Change in volume per atom and distance to the site's neighbours of point defects in crystals that contain selenium

Here you will find 9 point defects in crystals that contain selenium, each with its change in volume per atom and distance to the site's neighbours. None of these values are measured. They come from rev-vdW-DF2 calculations run in VASP.

```
crystal	crystal structure	defect	change in volume (%)	mean distance to neighbours (Å)
ZrSe2	CdI2 type	Mg-doped, cell of 27 atoms	-1.321	2.7231
SnSeS	P3m1	Al-doped, cell of 24 atoms	-4.338	2.5009
Ga4Se3S	P3m1	4.17% Hg	-0.034	2.6407
HfTeSe	P-6m2	25% Ta	-2.943	2.8112
Mo4Se3S5	P3m1	8.33% Fe	-0.718	2.3764
Sb4Te3Se3	P-1	Pb-doped, cell of 30 atoms	0.247	3.1353
Mo2TeSe3	P3m1	In-doped, cell of 24 atoms	2.629	2.8454
PbSe	rock salt	12.5% I	3.791	3.2599
Pb2SeS	P4mm	Sn-doped, cell of 32 atoms	-0.207	3.0051
```

Across the table, a larger distance to the site's neighbours tends to go with a larger change in volume per atom. HfTeSe with 25% Ta and Ga4Se3S with 4.17% Hg are an example where the tendency fails: the distance to the site's neighbours of HfTeSe with 25% Ta is larger (2.8112 Å against 2.6407 Å), and still its change in volume per atom, -2.943 %, is smaller than the -0.034 % found for Ga4Se3S with 4.17% Hg. PbSe with 12.5% I has the largest change in volume per atom in the table, at 3.791 %. The smallest change in volume per atom belongs to Al-doped SnSeS, at -4.338 %.